# Computed maximum atomic spin moment, formation energy and volume per atom of crystals that contain selenium

In this experiment 8 crystals that contain selenium were calculated with PBE in VASP 6.6.1, and their maximum atomic spin moment, formation energy and volume per atom are set out below. Mean atomic masses were obtained from the formulae rather than computed.

| crystal | max. spin moment of an atom (μB) | formation energy (eV/atom) | mean atomic mass (u) | volume per atom (Å³) |
|---|---|---|---|---|
| LaGdSeO2 (P3m1) | 6.8 | -3.090 | 81.4 | 19.582 |
| Cr2Se3 (R-3) | 3.1 | -0.525 | 68.2 | 20.513 |
| ZnCr2Se4 (spinel) | 3.0 | -0.591 | 69.3 | 21.228 |
| MnCdSe2 (P-3m1) | 4.3 | -0.405 | 81.3 | 22.116 |
| CdNiAg3Se4 (P-43m) | 0.7 | -0.068 | 90.1 | 25.372 |
| MnGa2Se4 (I-42m) | 4.2 | -0.552 | 72.9 | 25.556 |
| Mn2Cd2Te3Se (P3m1) | 4.2 | -0.206 | 99.6 | 25.572 |
| MnCdTeSe (I-4m2) | 4.3 | -0.379 | 93.5 | 30.706 |

Sorting the table by formation energy shows the volume per atom increasing for the most part. An exception is MnCdSe2: its formation energy is higher than that of MnGa2Se4 (-0.405 eV/atom against -0.552 eV/atom), yet its volume per atom is smaller (22.116 Å³ against 25.556 Å³).

The same holds for CdNiAg3Se4 relative to MnCdTeSe. Its formation energy is higher (-0.068 eV/atom against -0.379 eV/atom), while its volume per atom is smaller (25.372 Å³ against 30.706 Å³). A mean volume per atom of 25.988 Å³ is found for the 4 crystals that contain manganese, and of 21.674 Å³ for the rest.